Band gaps, calculated with PBE in SIESTA 5.4.2, for 9 crystals of space group P2_1/c. Values are below. Crystal structures: relaxed with PBEsol first. The values here were calculated on those. Mean atomic mass was taken from the chemical formula. No calculation involved.

| crystal | band gap (eV) | mean atomic mass (u) |
|---|---|---|
| NiPtGe2 | 0.0 | 99.8 |
| WO2 | 0.0 | 71.9 |
| CoAs2 | 0.1 | 69.6 |
| GeSnO4 | 0.8 | 42.6 |
| ZrO2 | 3.5 | 41.1 |
| ScAl2BiO6 | 1.8 | 40.4 |
| LuScAl2O6 | 3.1 | 37.0 |
| NbAlO4 | 1.6 | 30.6 |
| LiNbO3 | 3.3 | 29.6 |

ZrO2 and ScAl2BiO6 barely differ in mean atomic mass (41.1 u, 40.4 u). In band gap they are well apart (3.5 eV, 1.8 eV). Crystals with a higher mean atomic mass mostly have a smaller band gap. Not without exceptions. Compare ZrO2 and NbAlO4. ZrO2 has the higher mean atomic mass, 41.1 u against 30.6 u. But its band gap is larger, 3.5 eV against 1.6 eV.